# Results for crystals of space group P3m1: effective hole mass, band gap and effective electron mass

We ran LDA calculations in VASP for 7 crystals of space group P3m1, and the table shows the resulting effective hole mass, band gap and effective electron mass. The geometries going into these calculations come from a prior relaxation with PBE. No calculation was needed for the mean atomic mass, because it is set by the formula of each crystal.

| crystal | hole mass (mₑ) | mean atomic mass (u) | band gap (eV) | electron mass (mₑ) |
|---|---|---|---|---|
| Sc2Ga3InN6 | 0.6 | 41.50 | 0.5 | 0.25 |
| TiSi3C4 | 0.7 | 22.52 | 1.0 | 0.99 |
| Zn2Cd3HgS6 | 0.3 | 71.75 | 0.5 | 0.08 |
| ScAlP2 | 2.3 | 33.47 | 1.5 | 0.84 |
| Al3GaIn2N6 | 0.5 | 38.70 | 1.0 | 0.17 |
| MgBe3O4 | 1.7 | 14.42 | 4.6 | 0.68 |
| Al3GaIn2P6 | 0.3 | 47.18 | 1.0 | 0.14 |

- Crystals with a larger effective electron mass tend to have a larger effective hole mass as well, though not in every case.
- The trend does not hold for TiSi3C4 and ScAlP2. TiSi3C4 has a larger effective electron mass than ScAlP2 (0.99 mₑ and 0.84 mₑ). Its effective hole mass of 0.7 mₑ is still smaller than the 2.3 mₑ of ScAlP2.
- The mean effective hole mass is 0.5 mₑ for the 3 crystals that contain indium and 1.2 mₑ for all the others.